# Computed lattice parameter a, Young's modulus and minimum optical phonon frequency for crystals of space group Cmmm that contain oxygen

The lattice parameter a, Young's modulus and minimum optical phonon frequency of 7 crystals of space group Cmmm that contain oxygen were computed with rigid-ion Morse in LAMMPS. The table collects the results.

| crystal | a (Å) | Young's modulus (GPa) | min. optical phonon at Γ (cm⁻¹) |
|---|---|---|---|
| MgZnO2 | 7.71 | 63.3 | 62 |
| Zr2TiSiO8 | 6.39 | 319.5 | -60 |
| ZrGeO4 | 6.44 | 348.6 | 138 |
| Mg3ZnO4 | 5.97 | 259.1 | 170 |
| ZrSiO4 | 6.15 | 309.8 | -266 |
| Sr3ZrSn2O9 | 5.79 | 238.8 | 82 |
| ZrSnO4 | 6.78 | 298.8 | 158 |

The minimum optical phonon frequency shows no clear trend with the Young's modulus. Going down the group, the minimum optical phonon frequency grows step by step: ZrSiO4 -266 cm⁻¹, ZrGeO4 138 cm⁻¹, ZrSnO4 158 cm⁻¹. The minimum optical phonon frequency ranges from -266 cm⁻¹ for ZrSiO4 to 170 cm⁻¹ for Mg3ZnO4. A negative entry in the phonon table marks an imaginary frequency. The corresponding structure is therefore not stable in the form shown.